## Volume per atom and effective electron mass of crystals that contain selenium

For 10 crystals that contain selenium, we calculated the volume per atom and effective electron mass with r2SCAN, using VASP. The results are collected in the table below.

```
crystal     structure  volume per atom (Å³)  electron mass (mₑ)
Cd4Te2SeS          Cm                 31.02               0.103
Zn3SeS2          P3m1                 20.58               0.175
TaNbSe5          Pmm2                 33.50               0.933
LaLuSe3          Pnma                 27.56               1.098
MgZnSe2         I-42d                 24.44               0.176
AlAg2BSe4         I-4                 21.81               0.157
ZnIn4CdSe8         C2                 28.41               0.147
AlCuSeS           P-4                 19.91               0.195
Ba2SrSeO6       Fm-3m                 14.75               0.518
Sr2SeS         P4/mmm                 29.31               0.402
```

The volume per atom does not follow the effective electron mass in any clear way in this set. The 3 crystals that contain zinc have a mean effective electron mass of 0.166 mₑ, the others one of 0.487 mₑ.